## Values of densities of states near the Fermi level across crystals that contain silicon

We ran PBEsol calculations in SIESTA 5.4.2 on 16 crystals that contain silicon and collected their densities of states near the Fermi level in the table below. We did not relax the structures again here. They come from an earlier relaxation with r2SCAN. We list the mean atomic mass for reference only, since it comes from the formula and not from the calculations.

\begin{tabular}{lrr}
\hline
crystal & DOS within 0.2 eV of the Fermi level (states/eV per atom) & mean atomic mass (u) \\
\hline
ZrHfV2Si4 (Pmm2) & 0.498 & 60.49 \\
TiNiSi4 (P4/mmm) & 0.359 & 36.48 \\
HfTi3Si4 (Pm) & 0.303 & 54.30 \\
TiNbSi2Ge2 (C2) & 0.294 & 57.03 \\
V2SiC (R-3m) & 0.988 & 35.49 \\
Si3C (C2) & 0.255 & 24.07 \\
TaVSi2As2 (P4mm) & 0.266 & 72.98 \\
MoSiC2 (P3m1) & 0.435 & 37.01 \\
W3Si5Ge (Cm) & 0.098 & 84.95 \\
RuMo2Si6 (P-3m1) & 0.546 & 51.28 \\
TiMoSiC3 (P3m1) & 0.447 & 34.66 \\
Ta2SiGe (Cmmm) & 0.413 & 115.65 \\
FePdSi4 (R-3m) & 0.338 & 45.77 \\
ZrTi2PtSi4 (Pm) & 0.570 & 61.80 \\
Si7C (P-4m2) & 0.047 & 26.08 \\
ScAuSi (P-6m2) & 0.389 & 90.00 \\
\hline
\end{tabular}

Plotting the density of states near the Fermi level against the mean atomic mass for this set gives no clear pattern. The highest density of states near the Fermi level belongs to V2SiC, with 0.988 states/eV per atom, and the lowest density of states near the Fermi level to Si7C, with 0.047 states/eV per atom.